Table of effective electron mass, effective hole mass and band gap for crystals of space group P3m1

The table holds calculated effective electron mass, effective hole mass and band gap for 11 crystals of space group P3m1. The method was GLLB-SC, and the program was GPAW 26.7.0. The structures used here come from an earlier relaxation with rev-vdW-DF2. The mean atomic mass does not come from the calculations. It is found from the formula alone.

```json
[
  {"crystal": "GeBi3SbSe7", "mean atomic mass (u)": 114.51, "electron mass (mₑ)": 0.172, "hole mass (mₑ)": 0.203, "band gap (eV)": 0.62},
  {"crystal": "Mo4Te7Se", "mean atomic mass (u)": 113.00, "electron mass (mₑ)": 0.783, "hole mass (mₑ)": 1.647, "band gap (eV)": 0.71},
  {"crystal": "ZnPbSe2", "mean atomic mass (u)": 107.63, "electron mass (mₑ)": 0.427, "hole mass (mₑ)": 0.592, "band gap (eV)": 1.27},
  {"crystal": "PtAsF", "mean atomic mass (u)": 96.33, "electron mass (mₑ)": 0.712, "hole mass (mₑ)": 0.478, "band gap (eV)": 0.93},
  {"crystal": "WMoSe3S", "mean atomic mass (u)": 91.46, "electron mass (mₑ)": 0.727, "hole mass (mₑ)": 0.914, "band gap (eV)": 1.16},
  {"crystal": "GeBi3SbS7", "mean atomic mass (u)": 87.15, "electron mass (mₑ)": 0.287, "hole mass (mₑ)": 0.462, "band gap (eV)": 1.17},
  {"crystal": "Ge2SbAsSe5", "mean atomic mass (u)": 81.87, "electron mass (mₑ)": 0.411, "hole mass (mₑ)": 0.184, "band gap (eV)": 0.42},
  {"crystal": "Zr3Hf2Se3S7", "mean atomic mass (u)": 72.80, "electron mass (mₑ)": 0.708, "hole mass (mₑ)": 0.401, "band gap (eV)": 1.15},
  {"crystal": "HfSn2SeS5", "mean atomic mass (u)": 72.80, "electron mass (mₑ)": 0.490, "hole mass (mₑ)": 0.599, "band gap (eV)": 1.43},
  {"crystal": "Mo2SeS3", "mean atomic mass (u)": 61.18, "electron mass (mₑ)": 0.628, "hole mass (mₑ)": 0.865, "band gap (eV)": 1.17},
  {"crystal": "GaB3P2N2", "mean atomic mass (u)": 24.01, "electron mass (mₑ)": 0.052, "hole mass (mₑ)": 0.120, "band gap (eV)": 0.32}
]
```

As a rule, the effective electron mass is larger in the crystals whose effective hole mass is larger. The rule is not strict. Not every pair follows the trend. Take ZnPbSe2 and Zr3Hf2Se3S7, with an effective hole mass of 0.592 mₑ and 0.401 mₑ. The effective electron mass values are 0.427 mₑ and 0.708 mₑ. So the effective electron mass of ZnPbSe2 is smaller, against the trend.